# Point defects in crystals that contain copper: outward shift of the neighbours, defect formation energy and maximum shift of a host atom

MACE calculations at the MACE-MPA-0 level were carried out for 7 point defects in crystals that contain copper, and the resulting outward shift of the neighbours, defect formation energy and maximum shift of a host atom are tabulated below.

<table>
<tr><th>crystal</th><th>crystal structure</th><th>defect</th><th>mean outward shift of neighbours (Å)</th><th>defect formation energy (eV)</th><th>max. shift of a host atom (Å)</th></tr>
<tr><td>CuAu3</td><td>Cu3Au type</td><td>Cu vacancy, cell of 31 atoms</td><td>-0.01</td><td>0.330</td><td>0.011</td></tr>
<tr><td>Cu</td><td>fcc</td><td>Cu vacancy, cell of 26 atoms</td><td>-0.02</td><td>1.065</td><td>0.023</td></tr>
<tr><td>CuBiTeO</td><td>P4/nmm</td><td>Bi-on-Te antisite, cell of 32 atoms</td><td>0.04</td><td>1.221</td><td>0.043</td></tr>
<tr><td>CuScO2</td><td>R-3m</td><td>Cu vacancy, cell of 27 atoms</td><td>0.07</td><td>0.812</td><td>0.082</td></tr>
<tr><td>LaCu7O12</td><td>Im-3</td><td>O vacancy, cell of 39 atoms</td><td>0.04</td><td>0.964</td><td>0.186</td></tr>
<tr><td>MgAl4CuO8</td><td>F-43m</td><td>Al vacancy, cell of 27 atoms</td><td>0.20</td><td>10.661</td><td>0.243</td></tr>
<tr><td>Al8CuPtW2</td><td>P4/mmm</td><td>Pt-on-Al antisite, cell of 24 atoms</td><td>-0.10</td><td>-0.210</td><td>0.321</td></tr>
</table>

The maximum shift of a host atom ranges from 0.011 Å for the Cu vacancy in CuAu3 to 0.321 Å for the Pt-on-Al antisite in Al8CuPtW2. The values in the table give no indication of a clear link between the maximum shift of a host atom and the outward shift of the neighbours.

For the defect energies, neutral defects and exchange of atoms with the pure elements are assumed.